### Computed values: work function and density of states near the Fermi level of films with (11-20) faces

Below you will find 13 films with (11-20) faces. Their work function and density of states near the Fermi level were calculated with optB88-vdW, and CP2K was the program used. One detail to keep in mind is that the crystal structures were relaxed with r2SCAN before these calculations were made.

```
crystal	crystal structure	film	work function (eV)	DOS within 0.2 eV of the Fermi level (states/eV per atom)
YB2(11-20)	P6/mmm	8.2 Å	3.2	0.37
ZrHfTiN3(11-20)	P3m1	9.4 Å	3.3	0.40
Zr2CN(11-20)	R-3m	9.8 Å	3.4	0.42
MgZr(11-20)	R-3m	9.1 Å	3.5	0.89
ZrNbC2(11-20)	R-3m	8.0 Å	3.8	0.29
ZrHfN2(11-20)	P-6m2	6.3 Å	4.0	0.51
TiTaCN(11-20)	R3m	6.1 Å	4.1	0.46
RuMo(11-20)	WC type	6.8 Å	4.2	1.18
NbN(11-20)	WC type	10.3 Å	4.4	0.47
CdSnAs2(11-20)	R-3m	6.0 Å	4.6	0.81
Al4CuPt(11-20)	R-3m	8.2 Å	4.7	0.41
TaSiC2(11-20)	R3m	4.8 Å	4.7	0.28
TaN(11-20)	WC type	8.8 Å	4.7	0.52
```

Splitting the table into two groups helps. Those that contain zirconium, 5 crystals in all, average 3.6 eV in work function, compared with 4.3 eV for the rest. In this set of crystals, the density of states near the Fermi level does not tell us much about the work function. The two show no clear connection.